Comparing crystals of space group P-31m that contain nitrogen by lattice parameter a, density and formation energy

Using VASP and PBE, we calculated the lattice parameter a, density and formation energy for 8 crystals of space group P-31m that contain nitrogen, and the table shows the results. The average atomic mass comes from the chemical formula rather than from the calculations.

| crystal | a (Å) | density (g/cm³) | mean atomic mass (u) | formation energy (eV/atom) |
|---|---|---|---|---|
| Sc6GaIn2N9 | 5.5898 | 5.487 | 38.6 | -1.1681 |
| HfTa5N6 | 5.1038 | 14.559 | 97.3 | -0.9970 |
| Ta2N | 5.3156 | 15.426 | 125.3 | -0.9166 |
| Ta5CrN6 | 5.0225 | 13.677 | 86.7 | -0.8385 |
| Ti2CrMo3N6 | 4.9205 | 7.467 | 43.3 | -0.8350 |
| Ta5WN6 | 5.0363 | 15.034 | 97.7 | -0.8211 |
| HfW5N6 | 4.9931 | 15.608 | 98.5 | -0.3993 |
| ZrW5N6 | 5.0048 | 14.375 | 91.2 | -0.3910 |

Sc6GaIn2N9 has the largest lattice parameter a in the table, at 5.5898 Å, and Ti2CrMo3N6 the smallest, at 4.9205 Å. A higher formation energy mostly comes with a smaller lattice parameter a. Compare ZrW5N6 with Ti2CrMo3N6. ZrW5N6 has a higher formation energy, -0.3910 eV/atom against -0.8350 eV/atom, and still its lattice parameter a, at 5.0048 Å, is larger than that of Ti2CrMo3N6, at 4.9205 Å.